This entry covers 8 crystals of two elements. Their basal-plane phonon-limited electron mobility at 300 K and shear modulus were calculated with r2SCAN, using VASP. Mobilities combine HSE06 bands (VASP) with GGA electron–phonon couplings (Quantum ESPRESSO).

```
crystal	basal-plane phonon-limited electron mobility at 300 K (cm²/(V s))	shear modulus (GPa)
InN (wurtzite)	6276.8	56.9
AlN (P4_2/mnm)	1069.7	108.2
AlN (wurtzite)	970.9	133.7
MgTe (wurtzite)	423.9	13.4
AlAs (wurtzite)	193.7	43.6
MgTe (NiAs type)	176.2	24.2
MgS (NiAs type)	93.0	49.4
SiTe2 (I-42d)	67.7	11.5
```

The highest basal-plane phonon-limited electron mobility at 300 K here is 6276.8 cm²/(V s), for InN. The lowest is 67.7 cm²/(V s), for SiTe2. A higher basal-plane phonon-limited electron mobility at 300 K usually goes with a higher shear modulus here. This is a tendency, not a strict rule.

MgTe (wurtzite) has a higher basal-plane phonon-limited electron mobility at 300 K than MgS, at 423.9 cm²/(V s) against 93.0 cm²/(V s). Yet its shear modulus is lower, at 13.4 GPa against 49.4 GPa. The mean basal-plane phonon-limited electron mobility at 300 K is 2772.5 cm²/(V s) for the 3 crystals that contain nitrogen. It is 190.9 cm²/(V s) for the remaining ones.